The table below listed the gap between filled and empty levels and maximum atomic spin moment of 10 point defects in crystals that contain oxygen, all calculated with PBEsol in SIESTA 5.4.2. The calculations started from structures that had been relaxed with LDA.

| crystal | crystal structure | defect | gap between filled and empty levels (eV) | max. spin moment of an atom (μB) |
|---|---|---|---|---|
| ZrO2 | P4_2/nmc | Zr vacancy, cell of 23 atoms | 0.04 | 0.597 |
| La2O3 | C2/m | La vacancy, −2.4% biaxial strain in the (10-10) plane, cell of 29 atoms | 0.00 | 0.301 |
| Si3GeO8 | C2 | Si vacancy (site 2 of 2), cell of 23 atoms | 1.16 | 0.971 |
| ScAlO3 | R3c | Sn-doped, cell of 40 atoms | 0.17 | 0.290 |
| SnO2 | rutile | 6.25% N, +3% biaxial strain in the (001) plane | 0.77 | 0.763 |
| LiAsO3 | R-3 | Sn-doped, cell of 40 atoms | 0.00 | 0.091 |
| MgZnO2 | P3m1 | Zn vacancy, +1.5% biaxial strain in the (0001) plane, cell of 35 atoms | 0.00 | 0.282 |
| CsKO | half-Heusler | K vacancy, cell of 47 atoms | 0.00 | 0.067 |
| Si3SnO8 | Cmmm | B-doped, cell of 24 atoms | 0.00 | 0.278 |
| ZrHfO4 | P-4m2 | Zr vacancy, −0.75% biaxial strain in the (001) plane, cell of 23 atoms | 0.07 | 0.588 |

As a rule, though not without exceptions, the crystals with the larger maximum atomic spin moment were also those with the larger gap between filled and empty levels. Comparing the Zr vacancy in ZrO2 with Sn-doped ScAlO3 gave a counterexample. The maximum atomic spin moment of the Zr vacancy in ZrO2, 0.597 μB, was larger than that of Sn-doped ScAlO3, 0.290 μB, whereas its gap between filled and empty levels, 0.04 eV, was smaller than the 0.17 eV found for Sn-doped ScAlO3.